The surface energy and mean nearest-neighbour distance of 11 films with (110) faces were computed in UPET 0.3.1 at the PET-OMat-S level and are listed here.

```
crystal         crystal structure    film  surface energy (J/m²)  mean nearest-neighbour distance (Å)
W6C5(110)                    C2/m  13.1 Å                    1.8                               2.0784
VNiSi(110)           half-Heusler   7.7 Å                    2.0                               2.3234
Ti3Co2Mo(110)                Fmm2   4.3 Å                    2.0                               2.3427
NbNiSi(110)          half-Heusler   9.9 Å                    1.8                               2.3995
Co2Pd(110)                 I4/mmm   7.4 Å                    1.9                               2.4263
TiAlCo2(110)               P4/mmm   6.2 Å                    1.9                               2.4577
Ni2CuIr(110)                 Pmmm   4.2 Å                    1.9                               2.5196
RuGe(110)               CsCl type  12.9 Å                    1.2                               2.5766
WMoSi2Ge2(110)               P4mm   9.3 Å                    1.7                               2.5820
TiMo4(110)                   I4/m  10.0 Å                    3.1                               2.5973
FeW3(110)                   Fm-3m   6.5 Å                    2.8                               2.6081
```

The surface energy does not follow the mean nearest-neighbour distance in any clear way here. RuGe(110) and TiMo4(110) have nearly the same mean nearest-neighbour distance, 2.5766 Å and 2.5973 Å, but clearly different surface energies: 1.2 J/m² and 3.1 J/m².